This section reports the change in volume per atom, substitution energy, distance to the site's neighbours and maximum gap near the Fermi level of 18 zinc-doped crystals. The values were calculated with the unnamed code, using PBEsol.

```
crystal	crystal structure	defect	change in volume (%)	substitution energy (eV)	mean distance to neighbours (Å)	max. gap near the Fermi level (eV)
MgCd5Te6	P3m1	Zn-doped, cell of 36 atoms	-1.1	0.028	2.65	0.9
GaCuTe2	I-42d	Zn-doped, cell of 32 atoms	-0.5	0.028	2.62	0.4
CdTe	wurtzite	Zn-doped, cell of 36 atoms	-1.1	0.031	2.66	0.7
Cu2O	Pn-3m	Zn-doped, cell of 48 atoms	0.7	0.210	1.92	0.4
In5AgSe4S4	P-42m	Zn-doped, cell of 28 atoms	-2.2	0.269	2.40	0.3
Al6Ge5	R-3c	Zn-doped, cell of 44 atoms	-0.3	0.343	2.58	0.3
GaCuSiSe4	I-4	Zn-doped, cell of 35 atoms	-0.2	0.612	2.43	1.5
Mg2AlAgTe4	I-42m	Zn-doped, cell of 40 atoms	-0.3	1.066	2.62	1.6
Al8SbAs7	C2	Zn-doped, cell of 32 atoms	-0.3	1.070	2.47	1.1
GaAlP2	I-42d	Zn-doped, cell of 32 atoms	-0.4	1.376	2.35	1.4
In2Si2O7	Fd-3m	Zn-doped, cell of 44 atoms	-0.8	1.609	1.92	2.0
Sc2AlGaO6	R3	Zn-doped, cell of 40 atoms	0.4	3.022	2.08	4.1
AgBC4N4	P-43m	Zn-doped, cell of 40 atoms	5.0	3.332	1.97	4.0
LiAlO2	P4_12_12	Zn-doped, cell of 32 atoms	2.9	3.968	2.08	3.9
GeO2	P3_121	Zn-doped, cell of 27 atoms	1.1	5.398	1.87	2.8
YScAlInO6	R3	Zn-doped, cell of 40 atoms	1.5	6.000	2.06	3.1
Al4Bi2O9	Pbam	Zn-doped, cell of 30 atoms	1.9	6.031	2.05	2.6
LaAlO3	Imma	Zn-doped, cell of 40 atoms	1.6	6.407	2.00	3.6
```

The maximum gaps near the Fermi level roughly follow the substitution energies, with the larger maximum gaps near the Fermi level found mostly among the crystals of higher substitution energy. Compare Zn-doped Al4Bi2O9 and Zn-doped Sc2AlGaO6: the substitution energy is higher for Zn-doped Al4Bi2O9 (6.031 eV against 3.022 eV), whereas the maximum gap near the Fermi level of Zn-doped Al4Bi2O9 is smaller (2.6 eV against 4.1 eV). This does not follow the tendency. A mean substitution energy of 4.081 eV is obtained for the 8 crystals that contain oxygen, compared with 0.816 eV for the others.